The density of states near the Fermi level and Fermi velocity given here for 7 crystals of space group R3m are results of PBE calculations carried out with CP2K 2026.2. The mean atomic mass column follows directly from the formula, not from the calculations.

| crystal | mean atomic mass (u) | DOS within 0.2 eV of the Fermi level (states/eV per atom) | mean Fermi velocity (×10⁵ m/s) |
|---|---|---|---|
| HfNbCN | 74 | 0.34 | 6.5 |
| TiNbCN | 42 | 0.35 | 6.2 |
| NbVCN | 42 | 0.43 | 4.5 |
| HfTiBN | 63 | 0.22 | 4.2 |
| TiTaAlC | 67 | 0.33 | 3.6 |
| ZrNbCN | 53 | 0.33 | 6.6 |
| AlAuSeS | 84 | 0.21 | 4.5 |

A density of states near the Fermi level of 0.43 states/eV per atom is calculated for NbVCN, the highest value in the table. The lowest, 0.21 states/eV per atom, belongs to AlAuSeS. Where the density of states near the Fermi level is higher, the mean atomic mass is usually lower. This does not hold for HfNbCN and HfTiBN. The density of states near the Fermi level of HfNbCN is higher, 0.34 states/eV per atom against 0.22 states/eV per atom, while its mean atomic mass is higher, 74 u against 63 u. A mean density of states near the Fermi level of 0.36 states/eV per atom is found for the 4 crystals that contain niobium, compared with 0.25 states/eV per atom for the rest. The density of states near the Fermi level does not change monotonically in the series TiNbCN 0.35 states/eV per atom, ZrNbCN 0.33 states/eV per atom, HfNbCN 0.34 states/eV per atom, although only one element is replaced down its group.